## Crystals that contain oxygen: mean nearest-neighbour distance and band gap

The table below covers 13 crystals that contain oxygen and gives the mean nearest-neighbour distance and band gap of each. LAK calculations in VASP 6.6.1 supply every value.

```
crystal            structure  mean nearest-neighbour distance (Å)  band gap (eV)
ThO2                fluorite                               2.4481            5.0
NaYO2                   R-3m                               2.3579            5.2
CdO              zinc blende                               2.2356            0.2
HfGeO3      cubic perovskite                               2.2208            1.8
ZrNbO4                  R-3m                               2.2049            0.0
Ca2ZrSnO6              Fm-3m                               2.2013            4.4
NbPb2O4               I4/mmm                               2.1750            0.0
BaGeO3      cubic perovskite                               2.1502            0.0
Zr2SnPb3O9                Cm                               2.1293            3.6
SrTiBi2O6                R32                               2.0774            1.0
ZrHfO4                 I-4m2                               2.0715            4.7
BeTeO4                   I-4                               1.6575            3.5
TaPO5                   C2/c                               1.6436            4.3
```

The mean nearest-neighbour distance ranges from 1.6436 Å for TaPO5 to 2.4481 Å for ThO2. Across these crystals, the band gap and the mean nearest-neighbour distance do not relate in any obvious pattern.